**Films that contain niobium and their work function and density of states near the Fermi level**

The table lists 10 films that contain niobium. For each crystal it gives the work function and density of states near the Fermi level. All values were calculated with optB88-vdW in CP2K 2026.2. The structures used here come from a relaxation with PBEsol.

| crystal | crystal structure | film | work function (eV) | DOS within 0.2 eV of the Fermi level (states/eV per atom) |
|---|---|---|---|---|
| Nb2HF(001) | – | 8 Å, F at the surface | 5.372 | 1.079 |
| Ta2NbC3(10-11) | P-62m | 7.5 Å | 5.045 | 0.349 |
| TaNb(010) | Cmmm | 18.5 Å | 5.012 | 1.343 |
| TaNbAsP(100) | Imm2 | 5.0 Å | 4.920 | 0.717 |
| Zr3Nb3Al2(0001) | – | 10 Å, Nb at the surface | 4.496 | 1.123 |
| NbAl12(001) | Im-3 | 7.6 Å | 4.427 | 0.391 |
| Zr2NbN3(10-10) | P-3m1 | 5.5 Å | 4.003 | 0.677 |
| TaNbC2(110) | P4/mmm | 6.7 Å | 3.823 | 0.420 |
| NbH(001) | – | 8 Å, H at the surface | 3.808 | 0.789 |
| TiNb2CN2(010) | Imm2 | 4.3 Å | 3.389 | 0.606 |

Of all crystals here, TaNb(010) has the highest density of states near the Fermi level. Its value is 1.343 states/eV per atom. The lowest density of states near the Fermi level is that of Ta2NbC3(10-11), at 0.349 states/eV per atom. In this table, the work function and the density of states near the Fermi level show no clear relation.